### Computed values of formation energy, maximum zone-centre phonon frequency without LO shift, minimum optical phonon frequency and elastic constant C44 for crystals that contain manganese

Listed here are 10 crystals that contain manganese together with their formation energy, maximum zone-centre phonon frequency without LO shift, minimum optical phonon frequency and elastic constant C44, each value having been calculated at the SevenNet-0 level in SevenNet.

| crystal | structure | formation energy (eV/atom) | max. phonon at Γ, no LO shift (cm⁻¹) | min. optical phonon at Γ (cm⁻¹) | C44 (GPa) |
|---|---|---|---|---|---|
| CaMnS2 | R3m | −1.17 | 279.1 | 64 | 9.9 |
| MnZnS2 | R3m | −0.68 | 298.8 | 72 | 18.0 |
| MnCr4FeS8 | F-43m | −0.65 | 332.6 | 92 | 26.7 |
| MnCr2As3 | P-3m1 | −0.26 | 233.7 | 53 | 50.5 |
| Sr2Mn2ZnSn3 | I4mm | −0.13 | 201.9 | 33 | 14.5 |
| MnNi4Ge3 | I4/mmm | −0.12 | 252.1 | −98 | 41.2 |
| MnNi3 | Cu3Au type | −0.10 | 272.0 | 191 | 71.8 |
| MnAlInCu | P4mm | −0.07 | 299.2 | 80 | 11.1 |
| MnFe4W | P6_3mc | −0.04 | 398.5 | 73 | 57.5 |
| MgMn2Co | F-43m | 0.23 | 263.0 | 142 | 13.6 |

Among the crystals in the table, MnNi3 has the highest elastic constant C44, at 71.8 GPa, while CaMnS2 has the lowest, at 9.9 GPa. Within this set, the formation energy does not follow the elastic constant C44 in any recognizable way. By the usual convention, the table reports imaginary phonon frequencies as negative values, so any negative entry marks the structure as unstable in this form.